For 16 crystals of space group Pmma that contain oxygen, the band gap and effective electron mass were calculated with PBE using VASP, and the results are collected in the following table. Unlike the other columns, the mean atomic mass does not come from the calculations. It is fixed by the formula of each crystal.

```
crystal    band gap (eV)  electron mass (mₑ)  mean atomic mass (u)
NbAlO4              3.29                 3.3                    31
LuScAl2O6           3.73                 1.6                    37
ZrSiO4              4.14                 1.0                    31
LaLuAl2O6           4.25                 0.8                    46
HfSiO4              4.27                 0.8                    45
Sr2ZrHfO6           3.75                 0.6                    54
LaHfNO2             1.38                 0.6                    73
LaZrNO2             1.42                 0.5                    55
SiGeO4              3.79                 0.5                    27
SnSiO4              2.14                 0.5                    35
LaTiNO2             0.85                 0.5                    47
GaInCu2O4           0.35                 0.4                    47
Li2BiSbO4           0.39                 0.3                    51
MgZnSnO4            1.25                 0.2                    39
ZnCdSiO4            1.04                 0.2                    39
ZnCdSnO4            0.38                 0.1                    51
```

At 4.27 eV, the band gap of HfSiO4 is largest among these crystals, and at 0.35 eV, that of GaInCu2O4 is smallest. In these crystals, a larger effective electron mass generally goes along with a larger band gap. A counterexample is provided by NbAlO4, whose effective electron mass of 3.3 mₑ is larger than the 0.8 mₑ of LaLuAl2O6, while its band gap of 3.29 eV is smaller than that of LaLuAl2O6, which is 4.25 eV. No steady rise or fall of the band gap is seen in LaTiNO2 0.85 eV, LaZrNO2 1.42 eV, LaHfNO2 1.38 eV, a series whose members differ only in one element taken from successive rows of the same group.